**The minimum direct gaps of crystals that contain boron**

Calculations with PBE in GPAW provide the minimum direct gaps of the 14 crystals that contain boron gathered in the table below. It should be said that the structures were not relaxed in these calculations but had been relaxed beforehand with rev-vdW-DF2. The column of mean atomic masses is derived from the formulae and does not depend on the calculations.

| crystal | structure | minimum direct gap (eV) | mean atomic mass (u) |
|---|---|---|---|
| BN | R3m | 4.7 | 12 |
| BN | Fmm2 | 4.5 | 12 |
| BN | P-6m2 | 4.3 | 12 |
| B2SeC | R3m | 2.9 | 28 |
| B2CO | P3m1 | 2.3 | 12 |
| Al3GaB2N6 | Cm | 2.1 | 21 |
| AlBN2 | P-3m1 | 2.0 | 16 |
| ScB7N8 | Amm2 | 1.9 | 15 |
| Ga2B2AsN3 | Pmm2 | 1.4 | 35 |
| Al3InB2N6 | Cm | 1.1 | 25 |
| YAl3B2N6 | Cm | 1.0 | 23 |
| InB7N8 | Amm2 | 0.9 | 19 |
| BAs | P-6m2 | 0.6 | 43 |
| B2AsN | P-6m2 | 0.5 | 28 |

A tendency can be seen between the two properties, in that a larger minimum direct gap usually comes with a lower mean atomic mass. Compare B2SeC and InB7N8. Although the minimum direct gap of B2SeC is larger (2.9 eV against 0.9 eV), its mean atomic mass (28 u) is higher than the 19 u of InB7N8. Grouping the crystals shows a mean minimum direct gap of 0.8 eV for the 3 that contain arsenic, set against 2.5 eV for all the others. Of the crystals listed, BN (R3m) has the largest minimum direct gap, 4.7 eV, and B2AsN the smallest, at 0.5 eV.

The calculations leave open whether all of the crystals considered can be made, and a number of them exist only on paper.